The table below lists the electron mean free path at 300 K and formation energy of 16 crystals with the Heusler structure, calculated with PBEsol in the unnamed code.

```
crystal  electron mean free path at 300 K (nm)  formation energy (eV/atom)
Li2TiAl                                    3.4                       0.086
IrWGe2                                     4.5                       0.109
TiTaMo2                                    4.8                      −0.124
Ti2CuMo                                    5.5                      −0.130
ZrNbMo2                                    5.6                      −0.021
TaNb2W                                     6.0                      −0.022
MgScCu2                                    6.7                      −0.200
ZrAlCu2                                    6.8                      −0.380
Al2CoAg                                    8.6                      −0.208
Al2CuIr                                    8.9                      −0.573
Al2CoCu                                   10.6                      −0.384
Ta2WMo                                    15.9                      −0.141
TaWMo2                                    17.7                      −0.138
Ta2RuW                                    30.8                      −0.269
Ru2SiGe                                   35.3                      −0.490
Al2CoIr                                   61.8                      −0.776
```

There was a general trend in the table for the electron mean free path at 300 K to be shorter when the formation energy was higher. TaWMo2 and ZrAlCu2 went against the tendency. The formation energy was higher for TaWMo2 (−0.138 eV/atom) than for ZrAlCu2 (−0.380 eV/atom), while the electron mean free path at 300 K of TaWMo2 (17.7 nm) was longer than that of ZrAlCu2 (6.8 nm). Another case that did not fit was Ta2RuW compared with Al2CuIr. With −0.269 eV/atom, Ta2RuW had the higher formation energy of the two (Al2CuIr: −0.573 eV/atom). Its electron mean free path at 300 K, however, was longer, with 30.8 nm for Ta2RuW and 8.9 nm for Al2CuIr. Averaged over the 3 crystals that contain cobalt, the formation energy was −0.456 eV/atom. For the remaining crystals the mean was −0.176 eV/atom.